# Crystals of space group Immm: volumes per atom

I ran optB88-vdW calculations in VASP 6.6.1 for 10 crystals of space group Immm. The table gives their volumes per atom. Mean atomic mass needs no calculation here. The formula alone gives it.

| crystal | mean atomic mass (u) | volume per atom (Å³) |
|---|---|---|
| NiPt2Si6 | 69 | 15.617 |
| NiPd2Si6 | 49 | 15.599 |
| NiRu2Si6 | 48 | 14.547 |
| V2NiSi6 | 37 | 14.484 |
| Co2NiSi6 | 38 | 13.025 |
| GeSn3O8 | 46 | 11.774 |
| Ge3SnO8 | 39 | 10.363 |
| SiGe2SnO8 | 35 | 9.948 |
| NbMoB4 | 39 | 9.106 |
| V3B4 | 28 | 8.546 |

The volume per atom of NiPt2Si6 is the largest here, 15.617 Å³. The volume per atom of V3B4 is the smallest, 8.546 Å³. Crystals with a higher mean atomic mass mostly have a larger volume per atom as well. It is a tendency, not a strict rule. Ge3SnO8 is one case that doesn't fit. Its mean atomic mass of 39 u is higher than the 37 u of V2NiSi6. Its volume per atom of 10.363 Å³ is smaller than the 14.484 Å³ of V2NiSi6. For the 5 crystals that contain nickel, I get a mean volume per atom of 14.654 Å³. The remaining ones give 9.947 Å³.